The following 6 films with (0001) faces were calculated with PBE+D3, using GPAW. For each crystal the table shows the band gap and ionisation energy. All structures used here were first relaxed with PBE.

```
crystal          crystal structure                   film  band gap (eV)  ionisation energy (eV)
K3P(0001)                 P6_3/mmc                  5.1 Å          0.254                     2.1
Ge15P2N18(0001)                  –  8 Å, P at the surface          0.909                     5.6
Si3N4(0001)                 P6_3/m                  4.4 Å          1.204                     5.7
Al2O3(0001)                   R-3c                 17.5 Å          4.792                     6.5
In2O3(0001)                   R-3c                  7.4 Å          1.521                     6.6
AlGaO3(0001)                   R-3                 13.4 Å          3.486                     6.6
```

- Looking at the band gap column, the largest value is 4.792 eV for Al2O3(0001) and the smallest is 0.254 eV for K3P(0001).
- The band gap and the ionisation energy tend to go together in this table: a larger band gap usually comes with a higher ionisation energy.
- The trend does not hold for Al2O3(0001) and In2O3(0001). The band gap is 4.792 eV for Al2O3(0001) and 1.521 eV for In2O3(0001), while the ionisation energy is 6.5 eV and 6.6 eV respectively, so the ionisation energy of Al2O3(0001) is lower.